### Table of band gaps for crystals of space group Immm

Below are the band gaps of 11 crystals of space group Immm. The calculations used GLLB-SC as implemented in GPAW. Structure relaxation was done separately, with PBEsol, before these runs. No calculation is needed for the mean atomic mass, since the formula determines it.

| crystal | band gap (eV) | mean atomic mass (u) |
|---|---|---|
| MgZnCd2F8 | 6.75 | 38.87 |
| Zn2CdO3 | 1.31 | 48.53 |
| SiGeSn2O8 | 3.54 | 38.84 |
| Li5BrCl4 | 9.28 | 25.64 |
| Mg2ZnO3 | 5.23 | 27.00 |
| HfGe3O8 | 3.58 | 43.70 |
| Y2AlN3 | 2.23 | 41.14 |
| AlIn2N3 | 1.77 | 49.77 |
| Pb3Te2Se | 1.03 | 159.30 |
| ZnSn2F6 | 5.01 | 46.31 |
| Cd2HgF6 | 4.64 | 59.93 |

Of all entries, Li5BrCl4 has the largest band gap (9.28 eV) and Pb3Te2Se the smallest band gap (1.03 eV). Crystals with a higher mean atomic mass mostly have a smaller band gap. ZnSn2F6 and SiGeSn2O8 go against this tendency. ZnSn2F6 has the higher mean atomic mass (46.31 u against 38.84 u), yet its band gap is larger: 5.01 eV against 3.54 eV.